### Films that contain tellurium: minimum direct gap and ionisation energy

This memo covers 9 films that contain tellurium. Their minimum direct gap and ionisation energy were calculated with VASP 6.6.1 using optB86b-vdW, and the results are tabulated below. Structural relaxation was carried out separately, with PBEsol, prior to these calculations.

\begin{tabular}{lrrrr}
\hline
crystal & crystal structure & film & minimum direct gap (eV) & ionisation energy (eV) \\
\hline
GeTe(11-20) & R3m & 22.9 Å & 0.438 & 4.8 \\
HgCdTe2(11-20) & P3m1 & 4.6 Å & 1.836 & 5.4 \\
Ge2TeS(11-20) & R3m & 6.0 Å & 0.622 & 4.9 \\
Hg2Pb3Te5(11-20) & – & 11 Å, Hg at the surface & 0.646 & 5.0 \\
LiGaTe2(11-20) & R3m & 8.7 Å & 1.031 & 5.4 \\
CdPbTe2(11-20) & R-3m & 8.8 Å & 1.014 & 4.9 \\
GeSnTe2(010) & Cm & 8.6 Å & 0.587 & 4.6 \\
InCuTe2(110) & I-42d & 8.7 Å & 0.769 & 4.9 \\
Pb5TeSe4(100) & C2/m & 12.6 Å & 0.662 & 4.7 \\
\hline
\end{tabular}

The minimum direct gap ranges from 0.438 eV for GeTe(11-20) to 1.836 eV for HgCdTe2(11-20). There is a general tendency for the ionisation energy to be higher where the minimum direct gap is larger. CdPbTe2(11-20) and Hg2Pb3Te5(11-20) are an exception: the minimum direct gap of CdPbTe2(11-20) is larger (1.014 eV against 0.646 eV), but its ionisation energy of 4.9 eV is lower than that of Hg2Pb3Te5(11-20) (5.0 eV). Splitting the table, the 3 crystals that contain germanium give a mean minimum direct gap of 0.549 eV and the others 0.993 eV.